This table covers 17 crystals of space group Imm2. It shows the volume per atom and Debye temperature of each. The values were computed with PET-OMat-S, using UPET.

```
crystal,volume per atom (Å³),elastic Debye temperature (K)
AlIn4AsN4,16.90,314
CoPdRuSi6,14.50,436
CoPdPt,14.13,315
TaNbMo2,16.92,326
Hf3MoN4,11.22,500
Sc2AlN3,13.24,592
Ga2InAs2P,24.60,301
ZrHfNbN3,11.62,519
Al2InAs2N,20.25,352
Al2GaAsN2,14.08,554
AlIn2SbP2,27.48,279
Ta2V2Si7Ge,14.17,520
Zn3SeS2,21.28,320
Nb2AsP,17.01,472
Hg5TeSe2S2,30.39,146
GePb3C2,23.27,227
Bi3N5,15.55,230
```

Crystals with a larger volume per atom mostly have a lower Debye temperature. This is a tendency, not a strict rule. Zn3SeS2 and Bi3N5 go against this tendency. Zn3SeS2 has the larger volume per atom, 21.28 Å³ against 15.55 Å³. Yet its Debye temperature is higher, 320 K against 230 K. Compare CoPdPt with Al2GaAsN2. Their volumes per atom are close, 14.13 Å³ and 14.08 Å³. Their Debye temperatures are not, 315 K and 554 K.